Crystals of space group C2/m: mean nearest-neighbour distance, formation energy and density of states near the Fermi level

The mean nearest-neighbour distance, formation energy and density of states near the Fermi level below were calculated for 10 crystals of space group C2/m with optB88-vdW, using CP2K.

| crystal | mean nearest-neighbour distance (Å) | formation energy (eV/atom) | DOS within 0.2 eV of the Fermi level (states/eV per atom) |
|---|---|---|---|
| TiAl6W | 2.6950 | −0.296 | 0.23 |
| TiAl6Mo | 2.6945 | −0.373 | 0.23 |
| Zr2SiGe | 2.7379 | −0.555 | 0.41 |
| Hf2SiGe | 2.7090 | −0.421 | 0.41 |
| NbSnSe4 | 2.6635 | −0.532 | 0.46 |
| Sr2Ta2GaIr4 | 2.6693 | −0.502 | 0.48 |
| TaPt2Se6 | 2.5673 | −0.452 | 0.50 |
| WSn2Se6 | 2.6362 | −0.261 | 0.50 |
| Ti2SiGe | 2.6168 | −0.434 | 0.56 |
| Sr2Ti2GaIr4 | 2.6366 | −0.590 | 0.62 |

Crystals with a larger mean nearest-neighbour distance mostly have a lower density of states near the Fermi level. Against this tendency, the mean nearest-neighbour distance of Sr2Ti2GaIr4 exceeds that of TaPt2Se6 (2.6366 Å against 2.5673 Å), while its density of states near the Fermi level is higher: 0.62 states/eV per atom against 0.50 states/eV per atom.